# Oxygen vacancies: computed defect formation energy and maximum gap near the Fermi level

The following table holds the defect formation energy and maximum gap near the Fermi level of 11 oxygen vacancies. All values come from calculations with PBE in VASP.

| crystal | crystal structure | defect | defect formation energy (eV) | max. gap near the Fermi level (eV) |
|---|---|---|---|---|
| Mg7ZnO8 | C2/m | O vacancy (site 1 of 4), cell of 31 atoms | 6.7 | 1.35 |
| MgZnAl4O8 | Cm | O vacancy (site 1 of 8), cell of 27 atoms | 6.3 | 1.85 |
| Nb2O5 | C2/c | O vacancy (next to 2 Nb), cell of 27 atoms | 5.8 | 2.33 |
| TiSi2O6 | C2 | O vacancy (site 3 of 3), cell of 35 atoms | 5.5 | 2.64 |
| SiO2 | Imma | O vacancy (site 1 of 3), cell of 35 atoms | 5.2 | 5.20 |
| In2Si2O7 | C2/m | O vacancy (site 2 of 3), cell of 32 atoms | 5.1 | 2.30 |
| Mg3Zn2O5 | C2/m | O vacancy (next to 3 Mg and 3 Zn), cell of 29 atoms | 4.8 | 2.34 |
| B3BiO6 | C2 | O vacancy (site 2 of 3), cell of 29 atoms | 4.7 | 2.84 |
| MgZn2O3 | Cm | O vacancy (site 2 of 6), cell of 35 atoms | 4.2 | 1.78 |
| SrCdAg4O4 | C2 | O vacancy (4-fold site), cell of 29 atoms | 2.0 | 0.66 |
| MgO | Pm-3n | O vacancy, cell of 23 atoms | 0.7 | 1.94 |

Comparing the maximum gap near the Fermi level with the defect formation energy, we see no consistent pattern. For the 3 crystals that contain silicon, the mean maximum gap near the Fermi level is 3.38 eV, compared with 1.89 eV for the rest. All defects carry no charge. Their energies assume that atoms are exchanged with the pure elements.